Table of band gaps for crystals of space group Pmm2 that contain lead

What follows is a table of band gaps for 8 crystals of space group Pmm2 that contain lead, computed with LDA in SIESTA. For the crystal structures, a relaxation with another method, PBE, was done first. The mean atomic mass column did not need any calculation, since it comes straight from the chemical formula.

```
crystal	band gap (eV)	mean atomic mass (u)
SrZr2PbO6	3.22	57.3
SrHf2PbO6	3.18	74.8
ZrHfPb2S6	0.96	87.6
HfNbPb2S6	0.00	87.8
ZnPbSeS	0.22	95.9
CdPbSeS	0.00	107.7
SnPbSeS	0.00	109.2
Y2Zn4CoPb4	0.00	120.6
```

- Averaged over the 5 crystals that contain sulfur, the band gap is 0.24 eV. For the remaining crystals the mean is 2.13 eV.
- There is a tendency for a higher mean atomic mass to go with a smaller band gap. It is a tendency, not a strict rule.
- Compare ZnPbSeS with HfNbPb2S6: the mean atomic mass is 95.9 u for ZnPbSeS and 87.8 u for HfNbPb2S6, so ZnPbSeS has the higher mean atomic mass. Even so, its band gap of 0.22 eV is larger than the 0.00 eV of HfNbPb2S6.